The ionisation energy and band gap reported here for 13 films with (11-20) faces are calculated values. I obtained them with WC, as implemented in GPAW, and list them in the table. The crystal structures were relaxed beforehand with r2SCAN.

| crystal | crystal structure | film | ionisation energy (eV) | band gap (eV) |
|---|---|---|---|---|
| InAlSb2(11-20) | P3m1 | 6.7 Å | 5.018 | 0.571 |
| B3SbAs2(11-20) | P3m1 | 7.0 Å | 4.949 | 0.400 |
| HgZnTe2(11-20) | R3m | 8.9 Å | 5.102 | 1.129 |
| Si3GeSn2(11-20) | P3m1 | 6.1 Å, H-capped | 4.668 | 1.393 |
| ZnHgSeS(11-20) | P3m1 | 8.1 Å | 5.864 | 1.396 |
| CaZn2P2(11-20) | P-3m1 | 6.0 Å | 4.272 | 0.793 |
| MgZnSeS(11-20) | R3m | 4.0 Å | 6.369 | 3.178 |
| CaBe2As2(11-20) | P-3m1 | 5.8 Å | 4.210 | 1.103 |
| Al3AsPN(11-20) | P3m1 | 7.3 Å | 5.300 | 1.278 |
| MgHgTeSe(11-20) | R3m | 6.7 Å | 5.354 | 1.437 |
| Cd2PCl(11-20) | R3m | 4.3 Å | 5.650 | 1.990 |
| MgBeHgS3(11-20) | P3m1 | 5.8 Å | 5.861 | 2.084 |
| Ca2TeSe(11-20) | R3m | 9.5 Å | 5.162 | 2.398 |

As a rule, though not without exception, a crystal with a higher ionisation energy also has a larger band gap here. This does not hold for ZnHgSeS(11-20) and Ca2TeSe(11-20). Although ZnHgSeS(11-20) has the higher ionisation energy (5.864 eV against 5.162 eV), its band gap (1.396 eV) is smaller than that of Ca2TeSe(11-20) (2.398 eV).